Results for point defects in crystals that contain germanium: maximum atomic spin moment and substitution energy

I ran PBE calculations in VASP for 7 point defects in crystals that contain germanium, and the table gives the resulting maximum atomic spin moment and substitution energy.

\begin{tabular}{lrrrr}
\hline
crystal & crystal structure & defect & max. spin moment of an atom (μB) & substitution energy (eV) \\
\hline
Ge3N4 & Fd-3m & Al-doped, cell of 28 atoms & 0.07 & -1.08 \\
ZrHfGe2O8 & I-4 & Bi-doped, cell of 24 atoms & 0.17 & 3.47 \\
Si3Ge3N8 & Imm2 & B-doped, cell of 28 atoms & 0.28 & 2.95 \\
Hf3Ge3N8 & R3 & C-doped, cell of 28 atoms & 0.40 & 1.82 \\
Ru4Si3Ge & R3 & Co-doped, cell of 32 atoms & 0.75 & 0.37 \\
FeCu2GeS4 & I-42m & Nb-doped, cell of 32 atoms & 3.08 & -0.93 \\
Ge5Sn & P3m1 & Mn-doped, cell of 24 atoms & 3.38 & 1.12 \\
\hline
\end{tabular}

The maximum atomic spin moment did not follow the substitution energy in any clear way here. Bi-doped ZrHfGe2O8 had the highest substitution energy in the table (3.47 eV), and Al-doped Ge3N4 had the lowest substitution energy (-1.08 eV). The defects were neutral, and their energies were for atoms exchanged with the pure elements.